Calculated minimum direct gap and mean nearest-neighbour distance for crystals of four elements

The table lists the minimum direct gap and mean nearest-neighbour distance of 9 crystals of four elements, calculated with PBEsol in Quantum ESPRESSO.

| crystal | minimum direct gap (eV) | mean nearest-neighbour distance (Å) |
|---|---|---|
| ZnCdTeSe (P3m1) | 0.640 | 2.538 |
| YScIn2N4 (P3m1) | 0.814 | 2.143 |
| Tl2SnAs2S6 (P-3) | 1.164 | 2.454 |
| Mg2PbTe2Se (Cm) | 1.459 | 2.725 |
| TiSiN2O (Cc) | 2.515 | 1.710 |
| KSc2CuO4 (C2/m) | 2.800 | 1.985 |
| ZrHf2TiO8 (C222) | 3.010 | 2.004 |
| LaTaSi2O8 (I-4m2) | 3.231 | 1.740 |
| KLiH2O2 (P-4m2) | 3.347 | 1.484 |

Of the crystals in the table, KLiH2O2 has the largest minimum direct gap (3.347 eV) and ZnCdTeSe the smallest minimum direct gap (0.640 eV). A larger minimum direct gap is, in most cases, accompanied by a smaller mean nearest-neighbour distance. The trend does not hold for Mg2PbTe2Se and YScIn2N4. Although the minimum direct gap of Mg2PbTe2Se is larger (1.459 eV compared with 0.814 eV), its mean nearest-neighbour distance is larger, at 2.725 Å against 2.143 Å.